### Surface energy, density of states near the Fermi level and work function of films with (001) faces

The table lists the surface energy, density of states near the Fermi level and work function of 6 films with (001) faces, calculated with PBEsol in CP2K 2026.2.

```
crystal       crystal structure    film  surface energy (J/m²)  DOS within 0.2 eV of the Fermi level (states/eV per atom)  work function (eV)
Pt(001)                     fcc  15.7 Å                  2.303                                                       1.81                5.92
Al2Co(001)               I4/mmm   4.1 Å                  1.685                                                       1.30                3.95
NbV2Si6(001)               C222  19.2 Å                  2.464                                                       0.59                4.45
YNi(001)                   Pnma   5.5 Å                  1.375                                                       0.57                2.98
Zn2Al3(001)                C2/m   6.0 Å                  1.046                                                       0.41                4.46
NiSi(001)                 P2_13   8.9 Å                  1.113                                                       0.33                4.89
```

Of all entries, NbV2Si6(001) has the highest surface energy (2.464 J/m²) and Zn2Al3(001) the lowest (1.046 J/m²). Across the table, the surface energy tends to be higher in crystals whose density of states near the Fermi level is higher. Pt(001) and NbV2Si6(001) go against this tendency. The density of states near the Fermi level of Pt(001) is higher (1.81 states/eV per atom against 0.59 states/eV per atom), yet its surface energy is lower: 2.303 J/m² against 2.464 J/m².